**Density of states near the Fermi level, volume per atom and formation energy of crystals that contain platinum**

For each of 9 crystals that contain platinum, we calculated the density of states near the Fermi level, volume per atom and formation energy with PBEsol, using SIESTA.

| crystal | structure | DOS within 0.2 eV of the Fermi level (states/eV per atom) | volume per atom (Å³) | formation energy (eV/atom) |
|---|---|---|---|---|
| PdPtSi | P6_3/mmc | 0.5 | 14.1 | -0.50 |
| PtSO | Cmmm | 0.6 | 14.3 | -0.29 |
| CoCu4Pt | R-3m | 1.1 | 14.3 | 0.68 |
| NiPtGe2 | Pmc2_1 | 0.3 | 14.8 | -0.39 |
| Hf2CoPt2Si4 | Imm2 | 0.5 | 16.6 | -0.50 |
| Nb6PdPt | P4/mmm | 1.0 | 16.8 | -0.22 |
| Nb3Pt | Pm-3n | 1.3 | 16.9 | -0.42 |
| LaPt2GeAs | Pmm2 | 0.5 | 19.4 | -0.94 |
| In8CdPt | C222 | 0.4 | 24.8 | -0.08 |

Across the table, the density of states near the Fermi level does not follow the formation energy in any obvious way. LaPt2GeAs and CoCu4Pt mark the lower and upper limits of the formation energy, with -0.94 eV/atom and 0.68 eV/atom respectively.